Computed values of maximum shift of a host atom and density of states near the Fermi level for yttrium interstitials

Listed here are 6 yttrium interstitials together with their maximum shift of a host atom and density of states near the Fermi level, each calculated with PBEsol in VASP 6.6.1.

| crystal | crystal structure | defect | max. shift of a host atom (Å) | DOS within 0.4 eV of the Fermi level (states/eV per atom) |
|---|---|---|---|---|
| YAs | rock salt | Y interstitial, cell of 33 atoms | 0.41 | 0.214 |
| Y | hcp | Y interstitial, cell of 37 atoms | 0.40 | 1.522 |
| YTiGe | P4/nmm | Y interstitial, cell of 25 atoms | 0.35 | 0.908 |
| YIn3N4 | Pm-3m | Y interstitial, cell of 33 atoms | 2.70 | 0.114 |
| NaYAsBr | P4/mmm | Y interstitial, cell of 33 atoms | 3.68 | 0.201 |
| YSe | rock salt | Y interstitial, cell of 33 atoms | 0.87 | 0.501 |

The largest maximum shift of a host atom in the table belongs to the Y interstitial in NaYAsBr, at 3.68 Å. The smallest belongs to the Y interstitial in YTiGe, at 0.35 Å. The maximum shift of a host atom and the density of states near the Fermi level tend to move in opposite directions: where the maximum shift of a host atom is larger, the density of states near the Fermi level is mostly lower. The tendency does not hold for the Y interstitial in Y and the Y interstitial in YTiGe. Although the maximum shift of a host atom of the Y interstitial in Y is larger (0.40 Å, compared with 0.35 Å), its density of states near the Fermi level of 1.522 states/eV per atom is higher than the 0.908 states/eV per atom of the Y interstitial in YTiGe.